Status of the band gap and mean nearest-neighbour distance calculations for single layers

In this round I calculated band gap and mean nearest-neighbour distance for 19 single layers using VASP 6.6.1 with r2SCAN, and I list the values here.

```
crystal        band gap (eV)  mean nearest-neighbour distance (Å)
TiSnSe4                  0.0                               2.6052
Hf2Sn2Te3Se4S            0.0                               2.6932
TaWSe2S2                 0.0                               2.4645
TiW2SnSe4S4              0.0                               2.4737
TaMoSe2S2                0.0                               2.4678
Zr2TeSeS2                0.3                               2.6474
InSbTeSe2                0.5                               2.8518
SnBiSbSe4                0.7                               2.8895
Cr2AsPS8                 0.9                               2.1550
In4Te3S                  1.6                               2.7271
In4Te2SeS                1.7                               2.6613
W3TeSeS4                 1.7                               2.4531
W3MoSeS7                 1.8                               2.4163
ZrNCl                    2.2                               2.3435
ZrHfP2Cl2                2.4                               2.5631
Hf2BrN2Cl                2.5                               2.3447
SnPbO2                   3.0                               2.2524
TlBr                     3.5                               3.0830
ScCl3                    4.4                               2.4964
```

The mean nearest-neighbour distance ranges from 2.1550 Å for Cr2AsPS8 to 3.0830 Å for TlBr. Knowing the band gap of a crystal here tells me little about its mean nearest-neighbour distance.